For 6 sheets that contain sulfur, the ionisation energy, electron affinity and minimum direct gap have been calculated with optB86b-vdW, using VASP 6.6.1. The results are collected in the table below. All calculations start from structures that had previously been relaxed with PBE.

```
crystal  ionisation energy (eV)  electron affinity (eV)  minimum direct gap (eV)
HfTiS4                      6.2                   5.784                      0.5
Hf3SeS5                     6.3                   5.208                      1.2
ZrHfS4                      6.6                   5.374                      1.2
SiPS3                       5.6                   4.116                      1.7
SnPS3                       5.9                   4.350                      1.7
PbPS3                       6.3                   4.198                      2.1
```

At the upper end of the range, PbPS3 reaches a minimum direct gap of 2.1 eV. At the lower end stands HfTiS4, with 0.5 eV. Where the electron affinity is larger, the minimum direct gap is usually smaller. This does not hold for PbPS3 and SiPS3. The electron affinity is 4.198 eV for PbPS3 and 4.116 eV for SiPS3, while the minimum direct gap is 2.1 eV and 1.7 eV, so the minimum direct gap of PbPS3 is larger. Taking separately the 3 crystals that contain phosphorus, one obtains a mean minimum direct gap of 1.8 eV. The other crystals give a mean of 1.0 eV.